**Comparing surface energy and band gap across films with (10-10) faces that contain tellurium**

All of the numbers in the following table come from calculations with r2SCAN, run in GPAW 26.7.0. They give the surface energy and band gap of 8 films with (10-10) faces that contain tellurium.

| crystal | crystal structure | film | surface energy (J/m²) | band gap (eV) |
|---|---|---|---|---|
| HgTe(10-10) | wurtzite | 12.0 Å | 0.1 | 0.69 |
| MgTe(10-10) | P6_422 | 6.5 Å | 0.4 | 2.41 |
| PdTe(10-10) | NiAs type | 10.8 Å | 0.5 | 0.00 |
| CdTe(10-10) | wurtzite | 15.8 Å | 0.2 | 1.55 |
| Cd3TeSe2(10-10) | P6_3mc | 7.6 Å | 0.3 | 1.45 |
| Pb6Te5Se(10-10) | P-3m1 | 11.7 Å | 0.4 | 0.71 |
| ZnTe(10-10) | P6_3mc | 11.1 Å | 0.4 | 1.76 |
| PtTe(10-10) | NiAs type | 14.6 Å | 0.4 | 0.00 |

Reading down the column, we find that the surface energy is highest for PdTe(10-10), at 0.5 J/m², and lowest for HgTe(10-10), at 0.1 J/m². For these crystals, the band gap varies without any clear link to the surface energy.